SIESTA calculations with vdW-DF2 provided the density of states near the Fermi level, degree of spin polarisation near the Fermi level and net spin moment per atom of the 6 crystals of space group P4/mmm in the table. Before these calculations, the structures had been relaxed with PBEsol. The mean atomic mass is determined by the formula and requires no calculation.

| crystal | mean atomic mass (u) | DOS within 0.2 eV of the Fermi level (states/eV per atom) | degree of spin polarisation (%) | net moment per atom (μB) |
|---|---|---|---|---|
| Co2SiGe | 54.6 | 0.763 | 52 | 0.3 |
| FeNi3 | 58.0 | 1.129 | 70 | 1.1 |
| FeCo3 | 58.2 | 1.011 | 65 | 1.8 |
| Mn2CoPd | 68.8 | 0.463 | 50 | 2.3 |
| FePd3 | 93.8 | 0.697 | 47 | 1.0 |
| MnFe2NiPt2 | 102.6 | 0.796 | 48 | 1.8 |

Of the crystals listed, FeNi3 has the highest density of states near the Fermi level (1.129 states/eV per atom) and Mn2CoPd the lowest (0.463 states/eV per atom). Crystals with a higher degree of spin polarisation near the Fermi level generally have a higher density of states near the Fermi level as well. Although Co2SiGe has a higher degree of spin polarisation near the Fermi level than MnFe2NiPt2 (52 % and 48 %), its density of states near the Fermi level of 0.763 states/eV per atom is lower than the 0.796 states/eV per atom of MnFe2NiPt2.